# A comparison of mean nearest-neighbour distance, density and formation energy across crystals that contain silver

Listed below are 11 crystals that contain silver, each with its mean nearest-neighbour distance, density and formation energy, all calculated with r2SCAN+D3(BJ) as implemented in the unnamed code.

```
crystal       structure  mean nearest-neighbour distance (Å)  density (g/cm³)  formation energy (eV/atom)
InCuAg2           P-6m2                                 2.74             9.58                       0.142
Cu2AgRh         Heusler                                 2.58            10.65                       0.126
LiTi2Ag            P4mm                                 2.73             5.27                      −0.001
K3Ag3Bi2          P-6m2                                 3.04             5.86                      −0.015
Ta2Al5Ag         P4/mmm                                 2.74             7.85                      −0.112
GaAg2BSe4           I-4                                 2.26             5.89                      −0.322
GaAgSe2           I-42d                                 2.47             5.70                      −0.521
Ga2CuAgSe4          I-4                                 2.44             5.67                      −0.527
Ca6Ag6SbAsP4        P-6                                 2.77             5.43                      −0.876
Ca3Ag3As2P          P-6                                 2.77             5.66                      −0.920
Na2Al3AgO6         C2/m                                 2.04             4.72                      −2.569
```

As a rule, though with some exceptions, the crystals with a higher formation energy are also those with a higher density. One departure concerns LiTi2Ag and GaAgSe2. With a formation energy of −0.001 eV/atom, LiTi2Ag exceeds GaAgSe2 (−0.521 eV/atom), while its density, at 5.27 g/cm³, is lower than that of GaAgSe2, at 5.70 g/cm³. The formation energy ranges from −2.569 eV/atom for Na2Al3AgO6 to 0.142 eV/atom for InCuAg2.

A calculation of this type says nothing about whether a given crystal can be made, and some of those listed here exist only on paper.